This table holds calculated Fermi velocity and density of states near the Fermi level for 7 crystals that contain palladium. The method was PBEsol, run in GPAW 26.7.0. The crystal structures were relaxed beforehand with rev-vdW-DF2. The mean atomic mass comes from the formula alone. No calculation is needed for it.

| crystal | mean atomic mass (u) | mean Fermi velocity (×10⁵ m/s) | DOS within 0.2 eV of the Fermi level (states/eV per atom) |
|---|---|---|---|
| FePdAsCl (Pmm2) | 68.2 | 1.982 | 0.864 |
| Ti2Pd (I4/mmm) | 67.4 | 4.050 | 0.647 |
| PdPb2 (I4/mmm) | 173.6 | 7.528 | 0.596 |
| PdSn2 (I4/mmm) | 114.6 | 8.400 | 0.500 |
| PdSe2 (CdI2 type) | 88.1 | 5.231 | 0.425 |
| PdBi2 (I4/mmm) | 174.8 | 8.641 | 0.412 |
| Cd2Pd (I4/mmm) | 110.4 | 9.495 | 0.366 |

Crystals with a higher Fermi velocity mostly have a lower density of states near the Fermi level. PdPb2 is an exception. Its Fermi velocity is higher than that of PdSe2, 7.528 ×10⁵ m/s against 5.231 ×10⁵ m/s. Yet its density of states near the Fermi level is higher, 0.596 states/eV per atom against 0.425 states/eV per atom.